**Data set on lanthanum-doped crystals: change in volume per atom, distance to the site's neighbours and substitution energy**

For 7 lanthanum-doped crystals, the change in volume per atom, distance to the site's neighbours and substitution energy were computed with MACE-MPA-0 using MACE 0.3.16, and the results are collected in the following table.

| crystal | crystal structure | defect | change in volume (%) | mean distance to neighbours (Å) | substitution energy (eV) |
|---|---|---|---|---|---|
| Mg3Zn5O8 | Imm2 | La-doped, cell of 32 atoms | 4.686 | 2.2839 | -0.205 |
| ThOs2B2 | Fddd | La-doped, cell of 30 atoms | 0.184 | 3.0322 | 0.411 |
| YOs2 | P6_3/mmc | La-doped, cell of 36 atoms | 0.574 | 3.2150 | 0.853 |
| NbN | WC type | La-doped, cell of 36 atoms | 2.538 | 2.3924 | 2.513 |
| Sr2TiNbO6 | I4/m | La-doped, cell of 30 atoms | -0.066 | 2.8117 | -0.215 |
| BaNi2P4 | I4/mmm | La-doped, cell of 28 atoms | -1.982 | 3.5126 | -0.253 |
| SrTiO3 | cubic perovskite | La-doped, cell of 40 atoms | 0.093 | 2.7387 | -1.461 |

The smallest change in volume per atom was calculated for La-doped BaNi2P4, -1.982 %, whereas La-doped Mg3Zn5O8 reaches the largest change in volume per atom in the set, 4.686 %. When the crystals are compared in pairs, the one with the larger change in volume per atom usually also has the higher substitution energy. Compare La-doped Mg3Zn5O8 and La-doped YOs2: the change in volume per atom is larger for La-doped Mg3Zn5O8 (4.686 % against 0.574 %), whereas the substitution energy of La-doped Mg3Zn5O8 is lower (-0.205 eV against 0.853 eV). This does not follow the tendency.

Neutral defects are considered, with energies referred to the pure elements as the source and sink of atoms.